## Tabulated minimum direct gap and ionisation energy for films that contain sodium

Collected below are the minimum direct gap and ionisation energy of 13 films that contain sodium, obtained from HSE06 calculations carried out with VASP. For the structures themselves, a prior relaxation with PBEsol was used.

```
crystal           crystal structure                    film  minimum direct gap (eV)  ionisation energy (eV)
NaLi5P2(11-20)                 P3m1                  10.8 Å                      1.8                    3.83
Na6BiSb(11-20)                P-6m2                   5.4 Å                      0.8                    3.11
NaSnN(11-20)                 P6_3mc                   5.0 Å                      1.0                    4.09
KNa2Cl3(010)                   Immm                  14.8 Å                      6.2                    7.42
NaS(11-20)                 P6_3/mmc                   8.9 Å                      2.6                    4.60
NaBS2(110)                   P2_1/c                   8.5 Å                      3.1                    5.79
NaAsF6(001)                   Fm-3m                   4.0 Å                      7.9                   11.28
Na2Mg2SbAs(110)                Pmma                   6.7 Å                      1.2                    4.61
NaI(110)                  rock salt                   9.1 Å                      4.3                    6.41
K2Na3Zn5Sb5(100)                  –  11 Å, K at the surface                      0.6                    3.08
KNaLi2Te2(110)                 Pmma                   7.0 Å                      2.5                    4.92
NaBiS2(11-20)                  R-3m                   6.1 Å                      1.0                    4.82
NaTaO3(001)                    Pnma                   5.5 Å                      5.1                    7.19
```

At the upper end of the ionisation energy values stands NaAsF6(001) with 11.28 eV. The lower end is held by K2Na3Zn5Sb5(100), with 3.08 eV. A higher ionisation energy generally goes along with a larger minimum direct gap in this table. A comparison of NaBiS2(11-20) with NaLi5P2(11-20) runs the other way. With 4.82 eV against 3.83 eV, the ionisation energy of NaBiS2(11-20) is higher, while its minimum direct gap, 1.0 eV against 1.8 eV, is smaller. Of the crystals listed, 3 contain antimony. Their mean ionisation energy is 3.60 eV, against 6.04 eV for the remainder.